The table holds calculated densities of states near the Fermi level. It covers 8 crystals of space group P6_3/mmc. The method is HSE06, and the program is the unnamed code. Geometries were taken from an r2SCAN relaxation done beforehand. The column of mean atomic mass comes from the chemical formula alone.

| crystal | DOS within 0.2 eV of the Fermi level (states/eV per atom) | mean atomic mass (u) |
|---|---|---|
| Hf2InN | 0.3 | 121.45 |
| HfP | 0.2 | 104.73 |
| VRu3 | 1.1 | 88.54 |
| Zr2InN | 0.3 | 77.82 |
| Ti3Sn | 0.8 | 65.58 |
| Ti2InN | 0.4 | 56.14 |
| Ti2GaC | 0.3 | 44.37 |
| ScP | 0.1 | 37.97 |

The density of states near the Fermi level ranges from 0.1 states/eV per atom for ScP to 1.1 states/eV per atom for VRu3. Sorting by density of states near the Fermi level gives no clear order in mean atomic mass.